Each of the 10 films that contain carbon in the table was calculated with HSE06@PBE in GPAW, and the columns give the resulting ionisation energy, electron affinity and band gap. A prior relaxation with PBEsol provided the crystal structures for these calculations.

```
crystal,crystal structure,film,ionisation energy (eV),electron affinity (eV),band gap (eV)
PbCO3(010),–,"8 Å, O at the surface",7.96,2.8,5.123
Li4PC2N3(110),Amm2,4.0 Å,5.49,1.4,4.080
SiC(10-10),wurtzite,"13.3 Å, H-capped",5.53,1.9,3.581
Rb4PdPtC4(010),C2/m,8.0 Å,3.35,1.7,1.617
HfSiC2(11-20),R3m,9.8 Å,4.14,2.6,1.514
B2CS(11-20),R3m,8.7 Å,5.16,3.7,1.448
BaP2C(10-10),R-3m,9.0 Å,4.77,3.4,1.405
Cs2PtC2(11-20),P-3m1,5.6 Å,1.90,0.6,1.295
BPC2(110),P222_1,14.3 Å,5.29,4.4,0.905
Sr2Li2TeC(100),Pmn2_1,8.2 Å,2.78,2.1,0.649
```

Crystals with a larger band gap mostly have a higher ionisation energy as well, though not without exception. The tendency does not hold for Rb4PdPtC4(010) and BPC2(110). With 1.617 eV against 0.905 eV, Rb4PdPtC4(010) leads in band gap, while its ionisation energy of 3.35 eV is lower than the 5.29 eV of BPC2(110). The largest band gap in the table belongs to PbCO3(010) (5.123 eV), the smallest to Sr2Li2TeC(100) (0.649 eV).